### Distance to the site's neighbours, density of states near the Fermi level and substitution energy of lead-doped crystals

Calculated distance to the site's neighbours, density of states near the Fermi level and substitution energy for 6 lead-doped crystals. Method BEEF-vdW, program VASP.

```
crystal   crystal structure                      defect  mean distance to neighbours (Å)  DOS within 0.4 eV of the Fermi level (states/eV per atom)  substitution energy (eV)
MoN                P6_3/mmc  Pb-doped, cell of 32 atoms                            2.422                                                       0.49                      6.18
AlCo              CsCl type  Pb-doped, cell of 32 atoms                            2.572                                                       0.61                      3.96
InNi3Sn2             P6/mmm  Pb-doped, cell of 36 atoms                            2.724                                                       0.49                      0.73
NiSi2              fluorite  Pb-doped, cell of 48 atoms                            2.748                                                       0.38                      5.88
Pd9Sn2Bi             P4/mmm  Pb-doped, cell of 24 atoms                            2.923                                                       0.37                      0.81
Al3Pt2                P-3m1  Pb-doped, cell of 45 atoms                            2.976                                                       0.20                      2.53
```

Where the distance to the site's neighbours is larger, the density of states near the Fermi level is mostly lower. Pb-doped AlCo and Pb-doped MoN go against the trend. Distance to the site's neighbours: 2.572 Å and 2.422 Å. Density of states near the Fermi level: 0.61 states/eV per atom and 0.49 states/eV per atom, so the density of states near the Fermi level of Pb-doped AlCo is higher. The largest distance to the site's neighbours belongs to Pb-doped Al3Pt2 (2.976 Å) and the smallest to Pb-doped MoN (2.422 Å).

Defect energies: neutral defects, atoms exchanged with the pure elements.